**Point defects in crystals that contain oxygen: defect formation energy, outward shift of the neighbours and maximum shift of a host atom**

The table lists the defect formation energy, outward shift of the neighbours and maximum shift of a host atom of 12 point defects in crystals that contain oxygen, all calculated with LDA in VASP.

| crystal | crystal structure | defect | defect formation energy (eV) | mean outward shift of neighbours (Å) | max. shift of a host atom (Å) |
|---|---|---|---|---|---|
| Ga3PO7 | R3m | Ga vacancy, cell of 32 atoms | 10.875 | 0.06 | 0.318 |
| MgZnO2 | P-4m2 | Mg vacancy, cell of 31 atoms | 8.857 | 0.19 | 0.199 |
| ZrHfO4 | I4_1/a | O vacancy, cell of 23 atoms | 6.660 | -0.05 | 0.117 |
| Mg2SiGeO6 | R3 | O vacancy (site 2 of 2), cell of 39 atoms | 5.682 | -0.01 | 0.377 |
| Na3ClO | Pm-3m | O vacancy, cell of 34 atoms | 5.421 | 0.06 | 0.057 |
| SiGeSn2O8 | Cmm2 | O vacancy (site 3 of 4), cell of 23 atoms | 4.469 | -0.07 | 0.364 |
| ReWO6 | P4/mmm | O vacancy (next to 1 Re and 1 W), cell of 31 atoms | 4.442 | 0.09 | 0.247 |
| Li2MnO3 | C2/m | Mn-on-Li antisite (site 2 of 3), cell of 36 atoms | 2.703 | -0.06 | 0.093 |
| ZnCuO2 | P3m1 | Cu-on-Zn antisite, cell of 36 atoms | 2.099 | -0.02 | 0.059 |
| HfTi2N2O | I4mm | Ti vacancy (next to 5 N and 1 O), cell of 29 atoms | 2.033 | 0.06 | 0.143 |
| MgGaInO4 | R3m | In-on-Ga antisite, cell of 28 atoms | 1.511 | 0.13 | 0.134 |
| ZrHf3O8 | P2/m | Zr-on-Hf antisite (site 1 of 2), cell of 24 atoms | 0.432 | 0.02 | 0.019 |

Of the crystals in the table, the Mg vacancy in MgZnO2 has the largest outward shift of the neighbours, at 0.19 Å, while the O vacancy in SiGeSn2O8 has the smallest, at -0.07 Å. Knowing the maximum shift of a host atom of one of these crystals tells us little about its outward shift of the neighbours. The mean outward shift of the neighbours is 0.10 Å for the 3 crystals that contain magnesium and 0.01 Å for those that do not. We treat the defects as neutral, and their energies are taken relative to the pure elements with which atoms are exchanged.